I calculated the maximum zone-centre phonon frequency without LO shift, mean nearest-neighbour distance and formation energy of 12 crystals that contain cadmium with SevenNet-l3i5+D3(BJ), using SevenNet, and the values are collected below.

| crystal | max. phonon at Γ, no LO shift (cm⁻¹) | mean nearest-neighbour distance (Å) | formation energy (eV/atom) |
|---|---|---|---|
| K2CdBr2F2 (P4/mmm) | 347.6 | 2.60 | −2.11 |
| MgZn3CdO5 (R3m) | 597.9 | 2.00 | −1.58 |
| Cd4SiSnO8 (P2/m) | 746.9 | 2.05 | −1.54 |
| Mg4Cd3Se3S4 (R3m) | 368.1 | 2.49 | −1.04 |
| Zn3CdHg2O6 (Cm) | 531.0 | 2.06 | −0.94 |
| Mg2CdHg2S5 (I-4m2) | 347.9 | 2.49 | −0.81 |
| Cd7HgSe2S6 (Cm) | 277.7 | 2.56 | −0.59 |
| Cd4PbSeS4 (I-4m2) | 265.5 | 2.59 | −0.59 |
| BeCd3Te2Se2 (P3m1) | 389.3 | 2.58 | −0.40 |
| Zn4CdTe5 (R3m) | 186.5 | 2.66 | −0.39 |
| Zn3CdHg2Te6 (Cm) | 178.8 | 2.70 | −0.28 |
| CdSnAs2 (I-42d) | 208.9 | 2.64 | −0.09 |

In general, where the mean nearest-neighbour distance is larger, the maximum zone-centre phonon frequency without LO shift tends to be lower. This does not hold for BeCd3Te2Se2 and Mg2CdHg2S5. With 2.58 Å against 2.49 Å, BeCd3Te2Se2 has the larger mean nearest-neighbour distance, yet its maximum zone-centre phonon frequency without LO shift is higher: 389.3 cm⁻¹ against 347.9 cm⁻¹. At the top of the range in mean nearest-neighbour distance is Zn3CdHg2Te6 with 2.70 Å, at the bottom MgZn3CdO5 with 2.00 Å.